Computed maximum shift of a host atom, outward shift of the neighbours and maximum atomic spin moment for point defects in crystals that contain sulfur

Below are calculated maximum shift of a host atom, outward shift of the neighbours and maximum atomic spin moment for 9 point defects in crystals that contain sulfur. The values come from PBE+D3(BJ) calculations run in the unnamed plane-wave code.

```
crystal	crystal structure	defect	max. shift of a host atom (Å)	mean outward shift of neighbours (Å)	max. spin moment of an atom (μB)
VWSeS3	P3m1	S-on-W antisite, cell of 24 atoms	0.13	0.05	0.6
VWMo2S8	Imm2	S vacancy (site 2 of 4), cell of 23 atoms	0.16	0.07	0.4
NbVSnS6	Cm	S vacancy (next to 2 Nb and 1 Sn), cell of 26 atoms	0.33	0.28	0.9
VWSe2S2	P3m1	Se-on-S antisite (next to 3 V), cell of 24 atoms	0.04	0.04	0.7
LiH3CS3	Pna2_1	H vacancy (site 3 of 3), cell of 63 atoms	1.10	1.07	0.2
VWS4	Amm2	V-on-W antisite, −3% biaxial strain in the (10-10) plane, cell of 24 atoms	0.05	-0.05	0.5
TiPt3Se7S	P3m1	Se vacancy (site 5 of 7), cell of 35 atoms	0.40	0.37	0.5
AsPS3	P2_1/c	P vacancy, cell of 39 atoms	0.98	-0.20	0.3
NbVW2S8	Pmm2	S vacancy (site 4 of 4), cell of 23 atoms	0.47	0.17	0.0
```

The H vacancy in LiH3CS3 has the largest maximum shift of a host atom in the table (1.10 Å), and the Se-on-S antisite in VWSe2S2 has the smallest maximum shift of a host atom (0.04 Å). Maximum shift of a host atom and maximum atomic spin moment mostly move in opposite directions in this set. The S vacancy in NbVSnS6 and the V-on-W antisite in VWS4 do not follow this: the S vacancy in NbVSnS6 has the larger maximum shift of a host atom (0.33 Å against 0.05 Å), but its maximum atomic spin moment is larger (0.9 μB against 0.5 μB). The mean maximum shift of a host atom is 0.20 Å for the 6 crystals that contain vanadium and 0.83 Å for all others.